Computed values: band gap, electron affinity and ionisation energy of films that contain oxygen

Below are the band gap, electron affinity and ionisation energy of 14 films that contain oxygen. We calculated them with HSE03, using the unnamed plane-wave code. The structures were relaxed beforehand with PBEsol.

\begin{tabular}{lrrrrr}
\hline
crystal & crystal structure & film & band gap (eV) & electron affinity (eV) & ionisation energy (eV) \\
\hline
Y2Si2O7(110) & C2/m & 5.4 Å & 5.0 & 2.02 & 7.07 \\
Y2Hf2O7(010) & C2/m & 4.7 Å & 4.2 & 1.68 & 5.92 \\
KLaTi2O6(100) & I-42m & 5.5 Å & 4.5 & 1.39 & 5.88 \\
NbVO5(010) & Cm & 3.7 Å & 3.5 & 4.26 & 7.74 \\
TiO2(001) & P4\_2/mnm & 8.8 Å & 3.8 & 3.40 & 7.21 \\
ZrTiO4(100) & Pmn2\_1 & 5.8 Å & 5.5 & 2.95 & 8.48 \\
ZrSeO(001) & P2\_13 & 5.8 Å & 2.5 & 3.16 & 5.68 \\
HfO2(100) & P4\_2/nmc & 7.1 Å & 5.1 & 1.53 & 6.60 \\
YNbO4(100) & P2\_1 & 15.3 Å & 3.8 & 3.95 & 7.71 \\
Zn2CuGeO4(110) & – & 8 Å, Ge at the surface & 2.3 & 3.75 & 6.08 \\
SiGeO4(010) & Cmmm & 9.2 Å & 3.6 & 4.99 & 8.58 \\
ZnCdO2(11-20) & P3m1 & 10.1 Å & 1.8 & 4.62 & 6.45 \\
Ta2O5(010) & Cmmm & 19.5 Å & 2.1 & 4.38 & 6.47 \\
MgCdO2(10-10) & R-3m & 4.5 Å & 0.2 & 4.58 & 4.79 \\
\hline
\end{tabular}

Crystals with a larger band gap tend to have a smaller electron affinity. The rule is not strict. ZrTiO4(100) is an exception. Its band gap is larger than that of KLaTi2O6(100) (5.5 eV against 4.5 eV). Yet its electron affinity is larger: 2.95 eV against 1.39 eV. Likewise, compare YNbO4(100) with ZrSeO(001). With 3.8 eV, YNbO4(100) has the larger band gap, while ZrSeO(001) has 2.5 eV. Still, the electron affinity of YNbO4(100) is larger: 3.95 eV, whereas ZrSeO(001) has 3.16 eV. SiGeO4(010) has the largest electron affinity in the table, at 4.99 eV. KLaTi2O6(100) has the smallest electron affinity, at 1.39 eV.